The table lists the Debye temperature, Young's modulus and minimum optical phonon frequency of 19 crystals that contain sulfur, calculated with MACE-MPA-0 in MACE.

```
crystal            structure  elastic Debye temperature (K)  Young's modulus (GPa)  min. optical phonon at Γ (cm⁻¹)
HfS                  WC type                            396                    244                              241
Ge4Se3S                Pm-3m                            299                     86                             −127
HfTiS4                  Cmmm                            301                     78                               64
Zn3Se2S                I-4m2                            286                     73                               65
GeSnSeS               P4/mmm                            256                     67                             −141
Zn3HgSe2S2              P3m1                            244                     63                               31
SrGeS3      cubic perovskite                            293                     62                             −109
Zr2Hf2SeS7                Cm                            253                     59                               43
Pb6Te2Se3S              P3m1                            174                     55                               19
Zn2Hg2SeS3              P3m1                            210                     53                               24
Zn2CdTe2S                 Cm                            212                     51                               47
AlAgSiS4                 I-4                            283                     46                               62
Mg3TeSeS                Imm2                            260                     46                               58
Mg2CdSe2S               Imm2                            239                     44                               55
ZnHg2Se2S                 Cm                            172                     43                               25
Hg2SeS                    Cm                            146                     36                               20
Mn2Hg2SeS3               R3m                            164                     32                               21
NbAg3S4                P-43m                            181                     28                               42
MnAsS                   Pnma                            182                     26                               39
```

- Hg2SeS shows the lowest Debye temperature, 146 K, and HfS the highest, 396 K.
- In most pairs of crystals, the one with the higher Debye temperature also has the higher Young's modulus.
- Compare Mg2CdSe2S with Pb6Te2Se3S: Mg2CdSe2S has the higher Debye temperature (239 K versus 174 K) but the lower Young's modulus (44 GPa versus 55 GPa).
- The mean Debye temperature is 317 K for the 3 crystals that contain hafnium and 225 K for all others.

A negative entry in the phonon table marks an imaginary frequency. Such a mode shows that the structure is not stable in this form. Such calculations leave open whether all these crystals can be made, and several of them exist only as calculated structures.